For 15 crystals that contain lead, the volume per atom, formation energy and density were calculated with LDA, using VASP 6.6.1. The results are given in the table below. The mean atomic mass column follows from the chemical formula and does not depend on the calculations.

| crystal | mean atomic mass (u) | volume per atom (Å³) | formation energy (eV/atom) | density (g/cm³) |
|---|---|---|---|---|
| Ba5SrSnPbO2 (P4/mmm) | 113.22 | 30.24 | -1.58 | 6.22 |
| ZnPbTeSe (Pmm2) | 119.79 | 28.04 | -0.26 | 7.09 |
| GePb2C (P-4m2) | 124.76 | 24.50 | 1.06 | 8.46 |
| GePb2C (P6_3mc) | 124.76 | 24.39 | 1.08 | 8.49 |
| GeSn2PbSe2S2 (P4/mmm) | 92.41 | 23.91 | -0.41 | 6.42 |
| Si2Ge3Pb2C (Cmm2) | 87.56 | 21.98 | 0.45 | 6.61 |
| CoSnPb (Ima2) | 128.28 | 18.45 | 0.05 | 11.54 |
| PbC (WC type) | 109.61 | 16.31 | 2.03 | 11.16 |
| NbTlPb2O6 (Amm2) | 80.77 | 14.69 | -1.85 | 9.13 |
| Ba2TiPbO6 (Amm2) | 62.57 | 14.08 | -2.77 | 7.38 |
| SnPbO3 (Amm2) | 74.78 | 13.45 | -1.74 | 9.23 |
| HfSn2Pb3O9 (Cmmm) | 78.77 | 13.33 | -2.12 | 9.81 |
| ZrTiPb2O6 (R3m) | 64.95 | 12.99 | -2.75 | 8.30 |
| HfTi2Pb3O9 (Cmmm) | 69.32 | 12.40 | -2.74 | 9.28 |
| Si4PbC5 (R3m) | 37.96 | 11.56 | 0.25 | 5.45 |

The volume per atom and the mean atomic mass mostly move in the same direction. A crystal with a larger volume per atom usually also has a higher mean atomic mass. Comparing Ba5SrSnPbO2 with CoSnPb shows an exception. The volume per atom of Ba5SrSnPbO2 is larger (30.24 Å³ against 18.45 Å³), while its mean atomic mass is lower (113.22 u against 128.28 u). In the comparison of Si2Ge3Pb2C with PbC, the tendency is broken as well. The volume per atom is 21.98 Å³ for Si2Ge3Pb2C and 16.31 Å³ for PbC, so Si2Ge3Pb2C has the larger volume per atom. The mean atomic mass of Si2Ge3Pb2C is still lower, with 87.56 u against 109.61 u. Of the crystals in the table, Ba5SrSnPbO2 has the largest volume per atom, at 30.24 Å³, and Si4PbC5 has the smallest, at 11.56 Å³.